# Change in volume per atom and maximum atomic spin moment for point defects in crystals that contain lithium

Using the unnamed code with PBEsol, we calculated the change in volume per atom and maximum atomic spin moment of 10 point defects in crystals that contain lithium, and the results are collected in the table.

| crystal | crystal structure | defect | change in volume (%) | max. spin moment of an atom (μB) |
|---|---|---|---|---|
| Li4Co3OF8 | Cm | Fe-doped, cell of 48 atoms | 0.35 | 3.5 |
| Li3N | P6/mmm | C-doped, cell of 32 atoms | 2.59 | 0.4 |
| Li7BiO6 | R3 | Cl-doped, cell of 28 atoms | 7.94 | 0.2 |
| NaLiNb2O6 | R3 | Cl-doped, cell of 40 atoms | 3.62 | 0.2 |
| LiLa2FeO6 | R-3 | Ba-doped, cell of 40 atoms | 0.98 | 2.2 |
| LiH3C3N3ClO3 | R3m | S-doped, cell of 56 atoms | 0.81 | 0.5 |
| Li2PNO2 | Cmc2_1 | Ge-doped, cell of 36 atoms | 2.94 | 0.2 |
| Li2AlGaO4 | C222_1 | 12.5% Ti | 1.14 | 0.4 |
| LiAlO2 | P4_12_12 | Sn-doped, cell of 32 atoms | 4.34 | 0.1 |
| LiO | P6_3/mmc | Co-doped, cell of 72 atoms | −0.05 | 1.7 |

Values of maximum atomic spin moment range from 0.1 μB for Sn-doped LiAlO2 up to 3.5 μB for Fe-doped Li4Co3OF8. As a rule, though not always, the entries with a larger maximum atomic spin moment show a smaller change in volume per atom. Fe-doped Li4Co3OF8 and Co-doped LiO run against this tendency: Fe-doped Li4Co3OF8 has the larger maximum atomic spin moment of the two (3.5 μB against 1.7 μB), yet its change in volume per atom is larger (0.35 % against −0.05 %).